Each row of the table is one of 11 crystals of three elements, and the columns give its bulk modulus, shear modulus and density. The numbers were calculated in UPET 0.3.1 with PET-MAD-S 1.6.

| crystal | structure | bulk modulus (GPa) | shear modulus (GPa) | density (g/cm³) |
|---|---|---|---|---|
| TiTaRe2 | P2/m | 196 | 81.88 | 15.921 |
| AuPdPb8 | C222 | 41 | 10.01 | 11.289 |
| MgNb6In | Pm-3 | 133 | 20.38 | 7.708 |
| GeSnTe2 | P4/mmm | 41 | 25.17 | 6.244 |
| BaTiO3 | cubic perovskite | 169 | 114.46 | 6.079 |
| ZnCdSi | P-6m2 | 61 | 7.46 | 6.062 |
| In3Sb2P | P3m1 | 48 | 22.15 | 5.399 |
| SrMg2N2 | P-3m1 | 95 | 74.47 | 3.784 |
| Li7Ag2N3 | R-3m | 64 | 37.81 | 3.661 |
| AlGaS3 | C2/m | 79 | 43.03 | 3.376 |
| Sc2Br3Cl3 | Pm | 12 | 9.34 | 2.943 |

The highest bulk modulus here is that of TiTaRe2, 196 GPa, and the lowest is that of Sc2Br3Cl3, 12 GPa. Across the table, a higher shear modulus tends to go with a higher bulk modulus. Compare Li7Ag2N3 with MgNb6In. Although Li7Ag2N3 has the higher shear modulus (37.81 GPa, against 20.38 GPa), its bulk modulus of 64 GPa is lower than the 133 GPa of MgNb6In. A further exception is GeSnTe2. Its shear modulus is higher than that of ZnCdSi (25.17 GPa against 7.46 GPa), but its bulk modulus is lower (41 GPa against 61 GPa).